Using VASP, the elastic constant C33 and mean nearest-neighbour distance of the 13 crystals of three elements collected in this table were computed with PBEsol.

```json
[
  {"crystal": "TlBiSe2", "structure": "R-3m", "C33 (GPa)": 54.87, "mean nearest-neighbour distance (Å)": 3.01},
  {"crystal": "KSnAs", "structure": "P6_3mc", "C33 (GPa)": 39.90, "mean nearest-neighbour distance (Å)": 2.90},
  {"crystal": "AlGa3Sb4", "structure": "R3m", "C33 (GPa)": 104.48, "mean nearest-neighbour distance (Å)": 2.65},
  {"crystal": "LiInS2", "structure": "I4_1/amd", "C33 (GPa)": 80.97, "mean nearest-neighbour distance (Å)": 2.56},
  {"crystal": "Ga3AlAs4", "structure": "R3m", "C33 (GPa)": 142.34, "mean nearest-neighbour distance (Å)": 2.45},
  {"crystal": "Si7Ge8Sn", "structure": "P-4m2", "C33 (GPa)": 129.42, "mean nearest-neighbour distance (Å)": 2.42},
  {"crystal": "Nb2AlN", "structure": "P6_3/mmc", "C33 (GPa)": 353.93, "mean nearest-neighbour distance (Å)": 2.34},
  {"crystal": "Ta2NbN3", "structure": "R32", "C33 (GPa)": 845.47, "mean nearest-neighbour distance (Å)": 2.21},
  {"crystal": "Na2Be3S4", "structure": "P-6m2", "C33 (GPa)": 40.51, "mean nearest-neighbour distance (Å)": 2.21},
  {"crystal": "TaNbN", "structure": "P3m1", "C33 (GPa)": 448.12, "mean nearest-neighbour distance (Å)": 2.15},
  {"crystal": "LuScO3", "structure": "P3m1", "C33 (GPa)": 202.37, "mean nearest-neighbour distance (Å)": 2.14},
  {"crystal": "CuBS2", "structure": "I-42d", "C33 (GPa)": 180.29, "mean nearest-neighbour distance (Å)": 2.01},
  {"crystal": "LiAlO2", "structure": "P4/mmm", "C33 (GPa)": 628.55, "mean nearest-neighbour distance (Å)": 1.85}
]
```

- At the upper end of the range of mean nearest-neighbour distance lies TlBiSe2 with 3.01 Å, and at the lower end LiAlO2 with 1.85 Å.
- Moving to entries with a larger mean nearest-neighbour distance, one usually finds that the elastic constant C33 is lower.
- Compared with Na2Be3S4, Ga3AlAs4 has a larger mean nearest-neighbour distance (2.45 Å vs. 2.21 Å) and still a higher elastic constant C33 (142.34 GPa vs. 40.51 GPa), contrary to the trend.
- Ta2NbN3 and CuBS2 provide a further exception: with 2.21 Å, the mean nearest-neighbour distance of Ta2NbN3 is larger than the 2.01 Å of CuBS2, while the elastic constant C33 of Ta2NbN3, at 845.47 GPa, is higher than that of CuBS2 (180.29 GPa).